**Mean nearest-neighbour distance, surface energy and density of states near the Fermi level in films with (11-20) faces**

The table lists mean nearest-neighbour distance, surface energy and density of states near the Fermi level for 9 films with (11-20) faces. All values were calculated with PBEsol in VASP.

```
crystal            crystal structure   film  mean nearest-neighbour distance (Å)  surface energy (J/m²)  DOS within 0.2 eV of the Fermi level (states/eV per atom)
PtRu(11-20)                  WC type  5.5 Å                               2.5587                   2.76                                                        1.7
FePt(11-20)                     R-3m  6.7 Å                               2.5604                   2.31                                                        1.0
MgZrSb2(11-20)                  R-3m  6.0 Å                               2.8681                   1.01                                                        0.8
ZrWC(11-20)                     P3m1  4.7 Å                               2.0905                   2.83                                                        0.6
TiVCN(11-20)                     R3m  5.9 Å                               1.9535                   3.11                                                        0.6
ZrVWC2(11-20)                    R3m  4.6 Å                               2.0322                   3.05                                                        0.5
NiPd2IrSi2(11-20)               P3m1  7.9 Å                               2.3638                   1.96                                                        0.5
CuAg(11-20)                     P3m1  4.1 Å                               2.5182                   1.34                                                        0.3
Si3GeC2(11-20)                  P3m1  8.1 Å                               1.9321                   0.94                                                        0.2
```

The table shows a tendency: a larger mean nearest-neighbour distance goes mostly with a higher density of states near the Fermi level. The tendency does not always hold. For CuAg(11-20), the mean nearest-neighbour distance is larger than for TiVCN(11-20) (2.5182 Å against 1.9535 Å), and still its density of states near the Fermi level is lower (0.3 states/eV per atom against 0.6 states/eV per atom). Compare PtRu(11-20) (mean nearest-neighbour distance 2.5587 Å, density of states near the Fermi level 1.7 states/eV per atom) with FePt(11-20) (mean nearest-neighbour distance 2.5604 Å, density of states near the Fermi level 1.0 states/eV per atom). Close in the first, clearly apart in the second. MgZrSb2(11-20) has the largest mean nearest-neighbour distance in the table, 2.8681 Å. Si3GeC2(11-20) has the smallest, 1.9321 Å.